I ran r2SCAN calculations in VASP on 9 crystals that contain nickel to get their maximum atomic spin moment and band gap on the k-point mesh. The table gives the results. I used structures relaxed with PBE+U as input for these calculations. Gaps under 0.1 eV are given as zero.

```
crystal     structure  max. spin moment of an atom (μB)  gap on the k-point mesh (eV)
Li2MnNiO4        Imma                              2.90                          0.64
Cs3FeNiO4        Cmcm                              2.78                          0.42
BaNi2Ge2O8        P-3                              1.98                          1.35
VNiAuF6        P4_2nm                              1.90                          0.94
TlNi3F7          Imma                              1.77                          1.63
LiNi2PbF9        C2/c                              1.75                          0.00
Cs2NiF4        I4/mmm                              1.74                          3.04
K2NiC2O6         Fdd2                              1.67                          2.58
Ni2SiO5        Cmc2_1                              1.11                          0.00
```

LiNi2PbF9 and Cs2NiF4 are almost equal in maximum atomic spin moment, at 1.75 μB and 1.74 μB. Their band gaps on the k-point mesh, 0.00 eV and 3.04 eV, are not. Knowing the maximum atomic spin moment of a crystal in this table tells me little about its band gap on the k-point mesh.